**Computed values for crystals that contain iodine: density and band gap**

Calculated density and band gap are given for 13 crystals that contain iodine. The calculations were done with r2SCAN+D3(BJ) in VASP.

| crystal | structure | density (g/cm³) | band gap (eV) |
|---|---|---|---|
| AuTeI | P2_1/c | 7.574 | 1.1 |
| BiSeI | Pnma | 6.920 | 1.8 |
| BiSI | Pnma | 6.551 | 2.1 |
| HgI2 | Cmc2_1 | 6.235 | 2.2 |
| PbI2 | CdI2 type | 5.943 | 2.6 |
| CuI | zinc blende | 5.925 | 1.7 |
| CdI2 | P3m1 | 5.609 | 2.7 |
| TeI | Aea2 | 5.537 | 1.1 |
| BaI2 | P-62m | 5.187 | 3.4 |
| BaI2 | Pnma | 5.146 | 3.7 |
| SbAsI6 | R3 | 5.023 | 2.2 |
| BeIBr | Ima2 | 3.853 | 5.0 |
| Be2IBr3 | Cm | 3.683 | 5.4 |

Of all entries, the density of AuTeI is highest (7.574 g/cm³). That of Be2IBr3 is lowest (3.683 g/cm³). In most cases, a higher density goes with a smaller band gap. Exceptions may occur. HgI2 is an exception. Its density is higher than that of TeI (6.235 g/cm³ against 5.537 g/cm³). Yet its band gap, 2.2 eV, is larger than that of TeI, 1.1 eV. CdI2 and SbAsI6 also go against the tendency. CdI2 has the higher density (5.609 g/cm³ against 5.023 g/cm³). Yet its band gap is larger than that of SbAsI6: 2.7 eV against 2.2 eV.